The table below lists the elastic constant C12 and transverse speed of sound of 11 crystals of space group P4/mmm that contain iridium. All values were calculated with PET-OMat-S in UPET 0.3.1.

```
crystal      C12 (GPa)  transverse speed of sound (km/s)
LaGa5Ir           23.8                              2.54
Ga2IrRu          141.2                              2.61
Al3RhIr2         159.9                              2.97
Al6CoPtIr4       122.6                              2.75
AlCo2Ir           74.6                              2.98
Ti2CuIr          161.3                              2.35
AlRh2Ir          122.4                              3.09
Co2IrRu          135.6                              3.21
Fe2Ni2Ir5Si       82.9                              2.65
AlIrMo2           86.4                              2.99
Al4CuIr5         159.5                              2.89
```

Sorting the crystals by elastic constant C12 does not bring any order into the transverse speed of sound. In this table, the two properties are not clearly related. If we pick out the 6 crystals that contain aluminium, their mean transverse speed of sound comes to 2.95 km/s. The others have a mean transverse speed of sound of 2.67 km/s.